### Table of density and mean nearest-neighbour distance for crystals that contain nickel

I calculated the density and mean nearest-neighbour distance of 9 crystals that contain nickel with MACE-MPA-0, using MACE 0.3.16, and collected the results in the following table. No calculation was needed for the mean atomic mass, as it was obtained from the formula of each crystal.

| crystal | structure | mean atomic mass (u) | density (g/cm³) | mean nearest-neighbour distance (Å) |
|---|---|---|---|---|
| LaNi2 | cubic Laves | 85 | 8.57 | 2.75 |
| HfNiSi2Ge2 | F222 | 73 | 7.84 | 2.67 |
| NiRu2 | I4/mmm | 87 | 11.00 | 2.63 |
| TaAlNi2 | Heusler | 81 | 10.15 | 2.59 |
| NiCu2 | C2/m | 62 | 8.86 | 2.52 |
| Ni7Sn4 | P-6m2 | 81 | 9.02 | 2.52 |
| NiPdSiGe | Pmc2_1 | 66 | 7.79 | 2.37 |
| Co3NiRuSi10 | Cm | 41 | 5.07 | 2.32 |
| Ni3Ru3P4 | Pmm2 | 60 | 7.81 | 2.25 |

Crystals with a larger mean nearest-neighbour distance tended to have a higher mean atomic mass as well. The trend was broken by HfNiSi2Ge2 and TaAlNi2: although the mean nearest-neighbour distance of HfNiSi2Ge2 (2.67 Å) was larger than that of TaAlNi2 (2.59 Å), its mean atomic mass (73 u) was lower than that of TaAlNi2 (81 u). LaNi2 had the largest mean nearest-neighbour distance of all the crystals, 2.75 Å, whereas the mean nearest-neighbour distance of Ni3Ru3P4 was the smallest, 2.25 Å. It should be kept in mind that calculations of this kind cannot tell whether every one of these crystals can be made. Some have only been proposed on paper.